**Calculated minimum direct gap, Young's modulus and density of crystals of space group R-3m**

Table 1 lists the minimum direct gap, Young's modulus and density of 12 crystals of space group R-3m, calculated at the r2SCAN+rVV10 level with the unnamed code.

```
crystal      minimum direct gap (eV)  Young's modulus (GPa)  density (g/cm³)
ZnCl2                           5.02                   36.6             3.60
CdCl2                           4.33                   30.1             4.11
Mg3ZnO4                         4.16                  280.9             4.50
Sc2Te2Se                        1.28                   54.7             5.13
CdI2                            2.86                   24.3             5.65
CdPbI4                          2.68                   19.7             5.89
As2Te2Se                        0.65                   57.7             6.04
BaHgO2                          3.00                   25.1             6.57
Cu3AgO2                         1.00                   26.2             6.59
PbAs2Te2Se2                     0.54                   59.1             6.71
Bi2Te2Se                        0.51                   47.2             7.58
AgAu3O2                         1.36                   19.2            11.59
```

Mg3ZnO4 shows the highest Young's modulus in the set, 280.9 GPa, and AgAu3O2 the lowest, 19.2 GPa. The Young's modulus and the minimum direct gap do not appear to be related in any systematic way here.